The table lists the band gaps of 10 crystals of space group P2_1/m, calculated with HSE06@PBE in GPAW 26.7.0. All structures used here had first been relaxed with r2SCAN. The mean atomic mass is taken from the formula, so it is not an output of the calculations.

| crystal | mean atomic mass (u) | band gap (eV) |
|---|---|---|
| Si2PbN4 | 46 | 2.2 |
| NaHO | 13 | 4.8 |
| TaNbO5 | 51 | 4.1 |
| CdSnO2 | 66 | 1.2 |
| Si2GeN4 | 26 | 5.3 |
| K2HBrO | 35 | 5.3 |
| Ba2HI2F | 91 | 4.4 |
| PbTeO3 | 77 | 3.4 |
| Si2SnN4 | 33 | 3.6 |
| LaLuO3 | 72 | 5.9 |

The largest band gap belongs to LaLuO3, at 5.9 eV, while CdSnO2 has the smallest, at 1.2 eV. No clear connection between the band gap and the mean atomic mass can be seen in this table.